Below are calculated values of the densities of states near the Fermi level for 10 crystals that contain arsenic. The method throughout was r2SCAN+rVV10, run in VASP. Before these calculations, all structures were relaxed with PBEsol. Mean atomic masses are worked out from the formulae alone and are not part of the computed results.

```json
[
  {"crystal": "AlCd3Ni3As", "structure": "Pmm2", "DOS within 0.2 eV of the Fermi level (states/eV per atom)": 0.35, "mean atomic mass (u)": 77},
  {"crystal": "MoAs", "structure": "I4_1md", "DOS within 0.2 eV of the Fermi level (states/eV per atom)": 0.64, "mean atomic mass (u)": 85},
  {"crystal": "RuPbAs2", "structure": "R3m", "DOS within 0.2 eV of the Fermi level (states/eV per atom)": 0.77, "mean atomic mass (u)": 115},
  {"crystal": "B4AsPN2", "structure": "P1", "DOS within 0.2 eV of the Fermi level (states/eV per atom)": 0.12, "mean atomic mass (u)": 22},
  {"crystal": "HfAlTlAs2", "structure": "P-4m2", "DOS within 0.2 eV of the Fermi level (states/eV per atom)": 0.66, "mean atomic mass (u)": 112},
  {"crystal": "AlGaAsN", "structure": "P3m1", "DOS within 0.2 eV of the Fermi level (states/eV per atom)": 0.09, "mean atomic mass (u)": 46},
  {"crystal": "TaReAs3", "structure": "Cm", "DOS within 0.2 eV of the Fermi level (states/eV per atom)": 0.33, "mean atomic mass (u)": 118},
  {"crystal": "AlNi2As", "structure": "Pmc2_1", "DOS within 0.2 eV of the Fermi level (states/eV per atom)": 0.32, "mean atomic mass (u)": 55},
  {"crystal": "GaAl3As4", "structure": "P-3m1", "DOS within 0.2 eV of the Fermi level (states/eV per atom)": 0.25, "mean atomic mass (u)": 56},
  {"crystal": "Rh4AsP", "structure": "R-3m", "DOS within 0.2 eV of the Fermi level (states/eV per atom)": 0.32, "mean atomic mass (u)": 86}
]
```

Taken across the table, the crystals with the higher mean atomic mass mostly show the higher density of states near the Fermi level too. It does not hold for TaReAs3 against MoAs: mean atomic mass 118 u against 85 u, but density of states near the Fermi level 0.33 states/eV per atom against 0.64 states/eV per atom, so the density of states near the Fermi level of TaReAs3 is lower. Nearly matching mean atomic mass values, 85 u for MoAs and 86 u for Rh4AsP, sit alongside a clear difference in density of states near the Fermi level, 0.64 states/eV per atom against 0.32 states/eV per atom. Density of states near the Fermi level runs from 0.09 states/eV per atom for AlGaAsN up to 0.77 states/eV per atom for RuPbAs2.